Table of volumes per atom for crystals of two elements

Here we look at 13 crystals of two elements. Their volumes per atom were calculated in SevenNet with SevenNet-0, and the table below shows the results. Keep in mind that the mean atomic mass needs no calculation at all: the formula alone determines it.

| crystal | volume per atom (Å³) | mean atomic mass (u) |
|---|---|---|
| AlNi2 (P-3m1) | 11.555 | 48.12 |
| ReW7 (C2/m) | 16.075 | 184.14 |
| Ge3Sn (R3m) | 26.914 | 84.15 |
| Nb6C5 (C2/m) | 12.396 | 56.14 |
| Fe3B (Pnma) | 9.822 | 44.59 |
| Zr3Hg (Pm-3n) | 22.124 | 118.57 |
| Al12W (Im-3) | 16.794 | 39.05 |
| Al3W (I4/mmm) | 15.034 | 66.20 |
| CoSi2 (Cmce) | 12.689 | 38.37 |
| CoP3 (Im-3) | 14.387 | 37.96 |
| YPb2 (Cmce) | 29.675 | 167.77 |
| TiO2 (Pa-3) | 9.682 | 26.62 |
| AlPd2 (Pnma) | 14.791 | 79.94 |

The volume per atom ranges from 9.682 Å³ for TiO2 up to 29.675 Å³ for YPb2. On the whole, the mean atomic mass rises along with the volume per atom: where the volume per atom is larger, the mean atomic mass is usually higher too. Not every pair follows the trend. Compare Ge3Sn and ReW7: the volume per atom is 26.914 Å³ for Ge3Sn and 16.075 Å³ for ReW7, while the mean atomic mass is 84.15 u and 184.14 u, so here the mean atomic mass is lower for the crystal whose volume per atom is larger.